For 18 crystals of space group P4/mmm that contain oxygen, the density, elastic constant C33 and Debye temperature were calculated with SevenNet-l3i5 in SevenNet 0.13.0. The values are given below. These results do not establish that every crystal listed can be made. Some have been described only on paper.

```
crystal     density (g/cm³)  C33 (GPa)  elastic Debye temperature (K)
ZrNbPb2O6             7.969     280.12                            369
Ba2SrHf3O9            7.883     316.72                            474
TiPbSeO2              7.272     107.09                            343
Ba2TiWO6              7.217     262.38                            433
Rb2Hf2O5              6.674     109.86                            329
RbLaSn2O6             6.602     281.14                            489
Sr2FeBiO6             6.333     211.34                            457
YCd4PO4               6.211     136.15                            286
Ba2TiVO6              6.005     221.41                            478
CrW3O12               5.857     505.00                            545
RbLaZr2O6             5.666     319.20                            507
Mg2ZnCdO4             5.455     241.46                            528
NaYGe2O6              5.452     290.14                            646
NaInO                 5.155     154.89                            336
BaCaZr2O6             5.077     306.12                            506
Mg2ZrHfO6             4.983     332.22                            505
Ba3ZnP2O              4.219     112.87                            191
Ca2ZrTiO6             4.000     326.13                            656
```

A higher Debye temperature tends to go with a higher elastic constant C33, though not in every case. An exception is Mg2ZnCdO4: its Debye temperature is higher than that of Ba2SrHf3O9 (528 K against 474 K), yet its elastic constant C33 is lower (241.46 GPa against 316.72 GPa). Of all entries, the Debye temperature is highest for Ca2ZrTiO6, at 656 K, and lowest for Ba3ZnP2O, at 191 K.